Table: gap between filled and empty levels, maximum shift of a host atom and outward shift of the neighbours for point defects in crystals that contain germanium

Here are the calculated gap between filled and empty levels, maximum shift of a host atom and outward shift of the neighbours for 6 point defects in crystals that contain germanium, obtained with GFN1-xTB in tblite.

| crystal | crystal structure | defect | gap between filled and empty levels (eV) | max. shift of a host atom (Å) | mean outward shift of neighbours (Å) |
|---|---|---|---|---|---|
| Si2Ge | Pm | Ge vacancy (site 4 of 4), cell of 23 atoms | 0.00 | 0.2 | -0.096 |
| Si6Ge9Sn | P3m1 | Si vacancy (site 5 of 6), cell of 47 atoms | 0.00 | 0.6 | -0.320 |
| Si14GeSn | P-4m2 | Si-on-Sn antisite, cell of 64 atoms | 0.14 | 0.2 | -0.194 |
| Si3Ge7 | R3m | Ge-on-Si antisite (site 3 of 3), cell of 40 atoms | 0.15 | 0.0 | 0.032 |
| Si5Ge6Sn | Cm | Sn-on-Si antisite (site 4 of 5), cell of 36 atoms | 0.33 | 0.2 | 0.173 |
| Si4Ge | R-3m | Si-on-Ge antisite, cell of 30 atoms | 0.53 | 0.0 | -0.046 |

There is a tendency for the outward shift of the neighbours to be larger in crystals whose gap between filled and empty levels is larger. Compare the Si-on-Sn antisite in Si14GeSn with the Ge vacancy in Si2Ge: gap between filled and empty levels 0.14 eV against 0.00 eV, outward shift of the neighbours -0.194 Å against -0.096 Å. The gap between filled and empty levels of the Si-on-Sn antisite in Si14GeSn is larger, and still its outward shift of the neighbours is smaller.